The following values are calculated, not measured: Young's modulus, Poisson's ratio and lattice parameter a for 6 crystals of space group P-4m2 that contain selenium, obtained with PET-OMAD-S in UPET 0.3.1.

```
crystal	Young's modulus (GPa)	Poisson's ratio	a (Å)
Be2SeS	138.7	0.2236	3.527
Be4Te3Se	102.5	0.2285	3.891
Zn4Se3S	77.3	0.3024	3.935
LiIn3As2Se2	47.6	0.3030	4.251
Cd4Se3S	41.1	0.3715	4.256
Hg4Se3S	37.6	0.3790	4.290
```

In this table the order by lattice parameter a is the exact reverse of the order by Young's modulus.